Band gap and formation energy of crystals of space group P3m1 that contain oxygen

The table lists the band gap and formation energy of 10 crystals of space group P3m1 that contain oxygen, calculated with PBE in VASP.

```
crystal     band gap (eV)  formation energy (eV/atom)
Tl2CO               0.000                       0.539
WMoCO               0.000                      -0.284
NaCu4S3O            0.000                      -0.388
SnC3O8              1.277                      -0.737
MnZn3Cd2O6          0.000                      -1.242
MnZn5O6             0.000                      -1.414
CaZnCd2O4           0.624                      -1.532
HfTi2SnO8           3.661                      -2.676
NdYO3               0.522                      -3.421
La3YO6              3.912                      -3.450
```

- For NdYO3 and La3YO6, the formation energy differs only slightly (-3.421 eV/atom against -3.450 eV/atom), whereas the band gap differs considerably (0.522 eV against 3.912 eV).
- Crystals with a higher formation energy tend to have a smaller band gap, although not without exception.
- Compared with MnZn5O6, SnC3O8 has a higher formation energy (-0.737 eV/atom against -1.414 eV/atom) and nevertheless a larger band gap (1.277 eV against 0.000 eV).

Band gaps from PBE are commonly lower than experimental values.